We calculated the band gap and density for 11 crystals of space group P2_1/m that contain phosphorus and collected the results in the table below. The method was PBEsol, and the program was VASP. It is common for PBEsol to give band gaps smaller than those found by measurement.

```
crystal,band gap (eV),density (g/cm³)
Na3MnPCO7,1.99,3.0
SiGe2P4,0.00,3.1
Rb2AgPO4,2.15,4.7
Ag3SiP7,0.27,4.7
Na2SnPCO7,0.00,3.2
Ag3SnP7,0.39,5.1
Ti3P2N2,0.00,3.7
Ag3PbP7,0.28,5.6
CsPH2O4,5.31,3.3
MnRuP2,0.00,7.5
Si2GeP4,0.00,2.7
```

We looked for a trend between the band gap and the density and did not find one in this table. The mean band gap was 2.36 eV for the 4 crystals that contain oxygen and 0.13 eV for all the others.